The table lists the calculated density, formation energy and lattice parameter a of 10 crystals of space group P3m1 that contain carbon, obtained with PW91 in SIESTA.

```
crystal	density (g/cm³)	formation energy (eV/atom)	a (Å)
ZrHfCN	9.832	-1.3741	3.223
HfTiCN	9.351	-1.2972	3.112
HfNbCN	10.626	-1.2132	3.135
HfMoCN	11.196	-0.8237	3.035
VSiC2	3.823	-0.0254	3.142
WSiC2	8.253	0.1828	3.131
Si2SnC3	4.636	0.2698	3.283
Si2PbC3	6.256	0.5809	3.327
Ge5C7	5.216	0.7837	2.969
Si2SnC5	4.310	0.8247	3.132
```

Of all entries, HfMoCN has the highest density and VSiC2 the lowest density, with 11.196 g/cm³ and 3.823 g/cm³. The crystals with a higher density mostly have a lower formation energy. Against this tendency, Si2PbC3 has a higher density than VSiC2 (6.256 g/cm³ and 3.823 g/cm³) and still a higher formation energy (0.5809 eV/atom and -0.0254 eV/atom). The same holds for HfMoCN and ZrHfCN: although the density of HfMoCN (11.196 g/cm³) is higher than that of ZrHfCN (9.832 g/cm³), the formation energy of HfMoCN (-0.8237 eV/atom) is higher than that of ZrHfCN (-1.3741 eV/atom). Averaged over the 4 crystals that contain hafnium, the density is 10.251 g/cm³. The remaining crystals average 5.416 g/cm³.